**Sheets that contain molybdenum: electron affinity, band gap and ionisation energy**

Using VASP and optB88-vdW, the electron affinity, band gap and ionisation energy were calculated for 6 sheets that contain molybdenum, as listed in the table below. Before these calculations, all structures had been relaxed with PBE+D3(BJ).

<table>
<tr><th>crystal</th><th>form</th><th>electron affinity (eV)</th><th>band gap (eV)</th><th>ionisation energy (eV)</th></tr>
<tr><td>Mo2SeS3</td><td>2 layers</td><td>4.186</td><td>1.04</td><td>5.223</td></tr>
<tr><td>MoSeS</td><td>2 layers</td><td>3.960</td><td>0.89</td><td>4.851</td></tr>
<tr><td>WMoTe2Se2</td><td>single layer</td><td>3.831</td><td>1.30</td><td>5.134</td></tr>
<tr><td>MoS2</td><td>turned 180°, S over Mo</td><td>4.476</td><td>1.20</td><td>5.678</td></tr>
<tr><td>WMoS4</td><td>2 layers</td><td>4.427</td><td>1.19</td><td>5.618</td></tr>
<tr><td>WMoSe4</td><td>2 layers</td><td>4.121</td><td>1.13</td><td>5.256</td></tr>
</table>

A larger electron affinity tends to come with a higher ionisation energy in this table. Mo2SeS3 does not fit this tendency. Its electron affinity is larger than that of WMoSe4 (4.186 eV against 4.121 eV), yet its ionisation energy is lower (5.223 eV against 5.256 eV). The highest ionisation energy belongs to MoS2, and the lowest to MoSeS.